### Computed band gaps for crystals that contain caesium

The table holds 10 crystals that contain caesium. It lists their band gaps. PySCF 2.15.1 was used to compute these with WC. The structures used here come from a relaxation with r2SCAN. The mean atomic mass is not a calculated result. It follows from the formula.

```
crystal                     mean atomic mass (u)  band gap (eV)
CsZnCl3 (cubic perovskite)                    61          1.159
Cs8TeSeS2 (C2/m)                             111          1.828
CsSnIBrCl (P4/mmm)                            99          0.186
CsGaCl3 (Fm-3m)                               62          1.629
CsCdCl3 (cubic perovskite)                    70          1.596
CsGaCl3 (cubic perovskite)                    62          0.000
Cs4SeS (R-3m)                                107          1.874
Cs3Sb (Fm-3m)                                130          0.650
CsSrCl3 (cubic perovskite)                    65          4.942
Cs4TeS (R-3m)                                115          1.796
```

In this table, the mean atomic mass and the band gap show no clear relation. CsSrCl3 has the largest band gap in the table, at 4.942 eV. CsGaCl3 (cubic perovskite) has the smallest, at 0.000 eV.